# Comparison of band gap and mean nearest-neighbour distance across films that contain aluminium

All 6 films that contain aluminium in the table were calculated in the unnamed code with r2SCAN, and the band gap and mean nearest-neighbour distance given are the resulting values.

| crystal | crystal structure | film | band gap (eV) | mean nearest-neighbour distance (Å) |
|---|---|---|---|---|
| AlAgHg2S4(100) | I-42m | 14.4 Å | 1.3 | 2.34 |
| Ti4Al3(0001) | – | 11 Å, Al at the surface | 0.0 | 2.72 |
| ThAl2(11-20) | P6/mmm | 8.8 Å | 0.0 | 2.80 |
| Al4CoIr2(0001) | R-3m | 19.9 Å | 0.0 | 2.49 |
| Al2Co(001) | I4/mmm | 8.3 Å | 0.0 | 2.47 |
| TaAl3(100) | I4/mmm | 15.3 Å | 0.0 | 2.70 |

The mean nearest-neighbour distance and the band gap run roughly against each other in this table, in that a larger mean nearest-neighbour distance usually comes with a smaller band gap. Of all the entries, ThAl2(11-20) comes out with the largest mean nearest-neighbour distance (2.80 Å) and AlAgHg2S4(100) with the smallest mean nearest-neighbour distance (2.34 Å).